For 12 crystals of the CdI2 type, the volume per atom and lattice parameter c below were calculated with PET-OMat-S+D3(BJ) using UPET 0.3.1.

| crystal | volume per atom (Å³) | c (Å) |
|---|---|---|
| PtO2 | 11.97 | 4.20 |
| SiO2 | 9.32 | 4.46 |
| PtS2 | 17.25 | 4.69 |
| BaCl2 | 36.87 | 5.63 |
| ZrS2 | 21.82 | 5.70 |
| BeCl2 | 17.33 | 5.75 |
| MgCl2 | 21.97 | 5.81 |
| SnS2 | 22.61 | 5.81 |
| SnSe2 | 25.72 | 6.02 |
| ZrSe2 | 24.38 | 6.03 |
| HfSe2 | 24.27 | 6.06 |
| MgI2 | 33.46 | 6.82 |

The lattice parameter c ranges from 4.20 Å for PtO2 to 6.82 Å for MgI2. As a rule, the lattice parameter c is larger where the volume per atom is larger. The tendency fails for BaCl2 compared with HfSe2: volume per atom 36.87 Å³ against 24.27 Å³, yet lattice parameter c 5.63 Å against 6.06 Å, so its lattice parameter c is smaller despite its larger volume per atom.